Electron affinity, minimum direct gap and mean nearest-neighbour distance of 8 films with (100) faces, from LDA calculations in VASP.

```
crystal          crystal structure    film  electron affinity (eV)  minimum direct gap (eV)  mean nearest-neighbour distance (Å)
HfGeO4(100)                   Cmmm   6.5 Å                     6.6                    1.820                               1.8696
Mg2ZnO3(100)                P2_1/m   5.1 Å                     5.7                    0.974                               1.8717
GaTlSe2(100)                I4/mcm   7.8 Å                     5.1                    0.901                               2.5984
Ag2HgSiTe4(100)              I-42m  12.4 Å                     4.7                    0.958                               2.5817
Zr2TeSO2(100)                 P2_1  17.4 Å                     4.6                    1.227                               2.2532
CdSb(100)                     Pbca  12.8 Å                     4.2                    0.709                               2.7612
Ga2InSb3(100)                I-4m2   8.7 Å                     4.2                    0.430                               2.6524
Sc3Ga2N5(100)                 C2/m   7.0 Å                     4.0                    0.985                               2.0162
```

- Minimum direct gap tends to fall as mean nearest-neighbour distance rises in this table.
- An exception is Zr2TeSO2(100): its mean nearest-neighbour distance is larger than that of Mg2ZnO3(100) (2.2532 Å against 1.8717 Å), yet its minimum direct gap is larger (1.227 eV against 0.974 eV).
- The largest minimum direct gap belongs to HfGeO4(100) at 1.820 eV, the smallest minimum direct gap to Ga2InSb3(100) at 0.430 eV.